We calculated the minimum direct gaps of 7 crystals of space group P4/mmm that contain oxygen with HSE06 in the unnamed code, and the table collects the results. Before these calculations, the crystal structures had been relaxed with PBEsol. Unlike the other columns, the mean atomic mass comes directly from the formula, not from the calculations.

```
crystal     mean atomic mass (u)  minimum direct gap (eV)
BaSrHf2O6                   67.8                    5.509
Ba3ZrHf2O9                  66.9                    5.085
NaLaHf2O6                   61.5                    5.296
BaSc2HfO6                   50.2                    3.008
NaLaSn2O6                   49.5                    3.897
Na2TaNbO6                   41.6                    3.405
CaTi2SnO6                   35.1                    2.732
```

The minimum direct gap and the mean atomic mass tend to rise together: a larger minimum direct gap usually means a higher mean atomic mass. The tendency does not hold for NaLaHf2O6 and Ba3ZrHf2O9. Although NaLaHf2O6 has the larger minimum direct gap, 5.296 eV compared with 5.085 eV, its mean atomic mass of 61.5 u is lower than the 66.9 u of Ba3ZrHf2O9. BaSrHf2O6 has the largest minimum direct gap in the table, 5.509 eV, and CaTi2SnO6 the smallest, 2.732 eV.